Young's modulus, bulk modulus and lattice parameter a across crystals of space group Pmm2 that contain phosphorus

For 16 crystals of space group Pmm2 that contain phosphorus, I ran MACE-MPA-0 calculations in MACE 0.3.16 and collected the Young's modulus, bulk modulus and lattice parameter a in the table below.

| crystal | Young's modulus (GPa) | bulk modulus (GPa) | a (Å) |
|---|---|---|---|
| In4SbAs2P | 53.7 | 51.27 | 4.405 |
| AlIn3Sb2P2 | 57.8 | 53.25 | 4.371 |
| AlInSbP | 68.0 | 60.14 | 4.212 |
| GaInSbP | 62.1 | 52.79 | 4.196 |
| Al3InSbAs2P | 76.9 | 67.18 | 4.143 |
| Ga4SbAs2P | 83.0 | 61.22 | 4.083 |
| Al4SbAs2P | 89.2 | 76.37 | 4.069 |
| Zn3AsP | 58.5 | 64.88 | 4.050 |
| Al2InBSb2AsP | 66.7 | 63.17 | 4.012 |
| Al2InBSb2P2 | 69.6 | 70.70 | 3.985 |
| Al8AsP7 | 113.6 | 95.58 | 3.899 |
| Mg2CdAsP | 65.7 | 57.92 | 3.803 |
| TaNbAsP | 282.5 | 202.88 | 3.331 |
| TaNbMo2P4 | 322.0 | 219.96 | 3.229 |
| Mo2AsP | 308.4 | 212.55 | 3.215 |
| TaWMo2P4 | 346.4 | 242.55 | 3.203 |

There is a tendency for the Young's modulus to be higher where the bulk modulus is higher. Compare Zn3AsP with AlInSbP: at 64.88 GPa against 60.14 GPa, the bulk modulus of Zn3AsP is higher, while its Young's modulus of 58.5 GPa is lower than the 68.0 GPa of AlInSbP. Of all entries, TaWMo2P4 has the highest Young's modulus (346.4 GPa), while the Young's modulus of In4SbAs2P is lowest (53.7 GPa).